### Crystals of space group R-3: minimum direct gap, volume per atom and density

For 7 crystals of space group R-3 I computed the minimum direct gap, volume per atom and density with PBE in VASP, and the results are collected in the table below.

```json
[
  {"crystal": "Li2HgSi2O6", "minimum direct gap (eV)": 1.9, "volume per atom (Å³)": 13.28, "density (g/cm³)": 4.2},
  {"crystal": "Na2Ca6BiSbO12", "minimum direct gap (eV)": 2.3, "volume per atom (Å³)": 13.92, "density (g/cm³)": 4.4},
  {"crystal": "In2S3", "minimum direct gap (eV)": 0.5, "volume per atom (Å³)": 23.86, "density (g/cm³)": 4.5},
  {"crystal": "CaPtB2O6", "minimum direct gap (eV)": 2.4, "volume per atom (Å³)": 10.98, "density (g/cm³)": 5.3},
  {"crystal": "La4Si3O12", "minimum direct gap (eV)": 3.9, "volume per atom (Å³)": 11.10, "density (g/cm³)": 6.5},
  {"crystal": "Sr2Hf7O16", "minimum direct gap (eV)": 4.7, "volume per atom (Å³)": 12.67, "density (g/cm³)": 8.8},
  {"crystal": "Tl6SeO6", "minimum direct gap (eV)": 1.6, "volume per atom (Å³)": 19.39, "density (g/cm³)": 9.2}
]
```

In2S3 has the largest volume per atom in the table at 23.86 Å³, while CaPtB2O6 has the smallest at 10.98 Å³. As a rough rule in this table, the volume per atom is smaller for crystals whose minimum direct gap is larger, although not every pair follows it. One pair that goes against the trend is Sr2Hf7O16 and CaPtB2O6. The minimum direct gap is 4.7 eV for Sr2Hf7O16 and 2.4 eV for CaPtB2O6, while the volume per atom is 12.67 Å³ and 10.98 Å³, so the volume per atom of Sr2Hf7O16 is larger despite its larger minimum direct gap.